### A table of work function, density of states near the Fermi level and maximum atomic spin moment for films that contain copper

The values in the table are the work function, density of states near the Fermi level and maximum atomic spin moment of 11 films that contain copper, each calculated with PBE in SIESTA 5.4.2. The atomic positions and cells came from an earlier relaxation with PBEsol.

| crystal | crystal structure | film | work function (eV) | DOS within 0.2 eV of the Fermi level (states/eV per atom) | max. spin moment of an atom (μB) |
|---|---|---|---|---|---|
| Ni2Cu(100) | I4/mmm | 4.9 Å | 4.02 | 1.57 | 0.7 |
| CoNiCu(010) | Imm2 | 7.0 Å | 4.42 | 1.18 | 1.8 |
| Co2NiCu(100) | I4/mmm | 3.4 Å | 4.49 | 1.13 | 1.8 |
| Ni2Cu3(110) | I4/mmm | 5.3 Å | 4.70 | 1.11 | 0.4 |
| CoCu(11-20) | WC type | 6.1 Å | 4.20 | 1.09 | 1.9 |
| Co3Cu2(001) | C2/m | 7.9 Å | 4.06 | 1.01 | 1.7 |
| Co2Cu(10-10) | P-3m1 | 10.7 Å | 4.20 | 0.85 | 1.9 |
| CoCu3(001) | C2/c | 3.5 Å | 4.52 | 0.85 | 1.8 |
| Mn2Cu3(100) | C2/m | 11.0 Å | 3.73 | 0.78 | 4.1 |
| NiCu3(11-20) | R-3m | 5.0 Å | 4.23 | 0.72 | 0.5 |
| MgCuO2(100) | Pmn2_1 | 8.3 Å | 5.04 | 0.55 | 0.4 |

Knowing the density of states near the Fermi level of a crystal here said little about its work function. The 5 crystals that contain nickel had a mean density of states near the Fermi level of 1.14 states/eV per atom, the rest one of 0.85 states/eV per atom. No crystal in the table exceeded the density of states near the Fermi level of Ni2Cu(100), which came to 1.57 states/eV per atom, and none fell below the 0.55 states/eV per atom of MgCuO2(100).